**Computed density of states near the Fermi level and formation energy: crystals that contain nitrogen**

We calculated the density of states near the Fermi level and formation energy for 11 crystals that contain nitrogen and collected the results in the table below. The method was LDA, and the program was Quantum ESPRESSO. Note for beginners: the mean atomic mass was obtained from the chemical formula alone, not from the calculations.

\begin{tabular}{lrrrr}
\hline
crystal & structure & DOS within 0.2 eV of the Fermi level (states/eV per atom) & formation energy (eV/atom) & mean atomic mass (u) \\
\hline
V2N & rutile & 0.838 & -1.20 & 38.63 \\
Ti2N & rutile & 0.476 & -1.65 & 36.58 \\
TiNbN2 & I4\_1/amd & 0.436 & -1.82 & 42.20 \\
HfVN2 & P-6m2 & 0.418 & -1.67 & 64.36 \\
Ti2N & I4\_1/amd & 0.406 & -1.63 & 36.58 \\
Ti4CN3 & Pmmm & 0.377 & -1.90 & 30.69 \\
Cu2NF & P-4m2 & 0.310 & -0.31 & 40.02 \\
ZrMoN2 & P-3m1 & 0.304 & -1.27 & 53.80 \\
NbW2CN2 & P-6m2 & 0.286 & -0.85 & 83.44 \\
Zn3Tl2TeN2 & P6/mmm & 0.102 & 0.09 & 95.06 \\
ZrWN2 & Pmm2 & 0.084 & -1.35 & 75.77 \\
\hline
\end{tabular}

The mean atomic mass and the density of states near the Fermi level tended to move in opposite directions. Crystals whose mean atomic mass was higher mostly had a density of states near the Fermi level that was lower. Not all crystals followed this. Compared with Ti4CN3, V2N had a higher mean atomic mass, 38.63 u against 30.69 u, and still a higher density of states near the Fermi level, 0.838 states/eV per atom against 0.377 states/eV per atom. The density of states near the Fermi level was highest for V2N at 0.838 states/eV per atom and lowest for ZrWN2 at 0.084 states/eV per atom.